Calculated minimum optical phonon frequency, density, formation energy and Young's modulus of crystals of space group Pmm2

For 12 crystals of space group Pmm2, the minimum optical phonon frequency, density, formation energy and Young's modulus given below were calculated with PET-OMat-S, using UPET 0.3.1.

```
crystal       min. optical phonon at Γ (cm⁻¹)  density (g/cm³)  formation energy (eV/atom)  Young's modulus (GPa)
Ta3NbN4                                   142             13.1                       -1.19                  539.1
CoCu3                                     107              8.9                        0.13                  153.4
SiSn2Pb                                    34              5.8                        0.23                   47.8
MnFe2Ni3Pd2                                98              9.0                       -0.06                  176.7
ZrHfH2                                     44              8.8                       -0.42                   59.4
V3Al2Mo3                                  103              7.0                       -0.14                  171.7
CuIrMo2                                   103             12.9                       -0.05                  239.6
GaInBiP                                    45              5.9                       -0.05                   42.3
Al3Ga3As2N4                                68              4.7                       -0.51                  150.5
V3Cr3Ga2                                  113              7.2                       -0.11                  183.2
Co3Ni2Pd3                                  60             10.1                        0.05                  185.8
Nb4Zn3Al6Si3                               98              5.5                       -0.33                  207.3
```

The highest and lowest values of the Young's modulus are those of Ta3NbN4 (539.1 GPa) and GaInBiP (42.3 GPa). Crystals with a higher minimum optical phonon frequency generally have a higher Young's modulus as well. Contrary to this tendency, the Young's modulus of CoCu3 (153.4 GPa) is lower than that of Co3Ni2Pd3 (185.8 GPa), even though the minimum optical phonon frequency of CoCu3 (107 cm⁻¹) is higher than that of Co3Ni2Pd3 (60 cm⁻¹).

The calculations do not indicate which of these crystals can actually be made, and certain of them have been described only in theory.